Below are 12 crystals that contain calcium with their band gap, formation energy and volume per atom. All values are calculated, with WC in SIESTA 5.4.2.

```
crystal,band gap (eV),formation energy (eV/atom),volume per atom (Å³)
CaZnS2 (Pmmn),2.27,-1.4019,19.20
Ca2AuN (Cmcm),0.00,-1.0038,19.11
CaZnO2 (Pmmn),2.58,-2.2935,11.55
CaGeH6 (R-3),0.00,-0.0478,9.47
Ca4InAuN2 (Amm2),0.00,-0.9578,20.29
Ca3Ag3AsP2 (P-62m),0.00,-0.8589,19.95
Ca2Mn3O8 (C2/m),0.91,-2.4664,11.38
CaO2 (C2/c),2.82,-2.1981,12.20
CaCl2 (Pnma),5.00,-2.7176,21.96
CaCuSeO (Cmcm),0.00,-1.4383,16.00
Ca2LaGeP (P4mm),0.00,-0.4841,31.58
Sr2CaS3 (P-3m1),2.30,-2.4078,25.30
```

In this table the highest formation energy belongs to CaGeH6, with -0.0478 eV/atom, and the lowest formation energy to CaCl2, with -2.7176 eV/atom. In most pairs of crystals, the one with the higher formation energy has the smaller band gap. The tendency does not hold for CaO2 and Ca2Mn3O8. The formation energy of CaO2 is higher (-2.1981 eV/atom against -2.4664 eV/atom), but its band gap (2.82 eV) is larger than that of Ca2Mn3O8 (0.91 eV). Separating out the 4 crystals that contain oxygen gives a mean formation energy of -2.0991 eV/atom for them and -1.2350 eV/atom for the rest.